### Computed values for crystals that contain tin: density and mean nearest-neighbour distance

The density and mean nearest-neighbour distance of 16 crystals that contain tin are shown below. They were computed with Quantum ESPRESSO at the PBEsol level. The mean atomic mass was not computed in the calculations. It is derived from the formula.

| crystal | structure | mean atomic mass (u) | density (g/cm³) | mean nearest-neighbour distance (Å) |
|---|---|---|---|---|
| FeOs2Sn | Heusler | 139 | 15.589 | 2.6777 |
| ZnCdSn2O4 | P4/mmm | 60 | 7.210 | 2.3753 |
| Ba3ZrSn2O9 | P-3m1 | 59 | 6.869 | 2.2386 |
| Sn4Te3Se | Pm-3m | 117 | 6.550 | 3.0962 |
| ZnSnO3 | C2/m | 46 | 6.041 | 1.9732 |
| Sn3N4 | P6_3 | 59 | 5.904 | 2.0293 |
| Sr2NbSnO6 | I4/m | 48 | 5.881 | 2.1276 |
| Si3Sn5 | P1 | 85 | 5.500 | 2.5530 |
| GeSnS2 | Cm | 64 | 4.940 | 2.6216 |
| GeSnP2 | I-42d | 63 | 4.878 | 2.4463 |
| Ca2ZrSnO6 | P4/mmm | 39 | 4.788 | 2.1836 |
| Cs2SnI3Br3 | Fmm2 | 112 | 4.713 | 3.0011 |
| NaScSn | half-Heusler | 62 | 4.145 | 2.8959 |
| Si7Ge2Sn | R3m | 46 | 3.510 | 2.3853 |
| Si5Sn | P-3m1 | 43 | 3.244 | 2.3901 |
| GeSnO4 | F-43m | 43 | 2.864 | 1.7555 |

The mean nearest-neighbour distance of Sn4Te3Se is 3.0962 Å. This is the largest value in the table. The mean nearest-neighbour distance of GeSnO4 is the smallest, at 1.7555 Å. Crystals with a larger mean nearest-neighbour distance mostly have a higher mean atomic mass as well. The tendency does not hold for Si5Sn and Sn3N4. The mean nearest-neighbour distance of Si5Sn is larger: 2.3901 Å against 2.0293 Å. But its mean atomic mass is lower: 43 u against 59 u.